The following table gives the density and Poisson's ratio for 8 crystals of two elements. These values come from rev-vdW-DF2 calculations carried out in Quantum ESPRESSO 7.5. Unlike the other columns, the mean atomic mass is derived from the formula rather than calculated.

```
crystal  structure  mean atomic mass (u)  density (g/cm³)  Poisson's ratio
PbSe     rock salt                143.09              8.1           0.2604
SnI4         P-43m                125.26              4.5           0.2306
TlCl          Cmcm                119.91              6.5           0.3489
SnBr4        P-43m                 87.67              4.0           0.2304
SnO         Pmn2_1                 67.35              5.8           0.2287
SnCl4        P-43m                 52.10              2.8           0.2189
SiH          P-3m1                 14.55              1.5           0.1875
HC           P-3m1                  6.51              1.7           0.1783
```

Values of the Poisson's ratio lie between 0.1783, for HC, and 0.3489, for TlCl. The Poisson's ratio mostly increases together with the mean atomic mass. Compared with TlCl, PbSe has a higher mean atomic mass (143.09 u against 119.91 u) but a lower Poisson's ratio (0.2604 against 0.3489), contrary to the trend.